## Films that contain gallium: surface energy and minimum direct gap

This entry covers 11 films that contain gallium. Their surface energy and minimum direct gap come from PBE calculations run in GPAW.

```
crystal            crystal structure    film  surface energy (J/m²)  minimum direct gap (eV)
GaAlAs2(100)                   P-4m2  18.3 Å                   0.64                     1.14
Al2Ga3As5(11-20)                 R3m   8.1 Å                   0.61                     1.36
Al2GaSbAs2(11-20)               P3m1   6.3 Å                   0.59                     0.30
Al3Ga2Sb2As3(010)                 Cm   8.4 Å                   0.55                     1.03
Al2GaIn2As5(010)                  Cm   8.4 Å                   0.54                     1.24
Ga3InAs4(010)                     Cm  10.4 Å                   0.43                     0.94
GaAs(11-20)                 wurtzite   4.1 Å                   0.41                     1.81
Ga2InSb2As(11-20)               P3m1   4.4 Å                   0.30                     1.40
Ga2Te3(010)                       Cc  19.3 Å                   0.26                     0.96
Ga2InBi3(100)                  I-4m2   4.6 Å                   0.25                     0.52
LiGaSe2(11-20)                   R3m   8.1 Å                   0.20                     1.35
```

Sorting the crystals by surface energy does not bring any clear order into the minimum direct gap. Averaged over the 5 crystals that contain aluminium, the surface energy is 0.59 J/m². For the rest it is 0.31 J/m².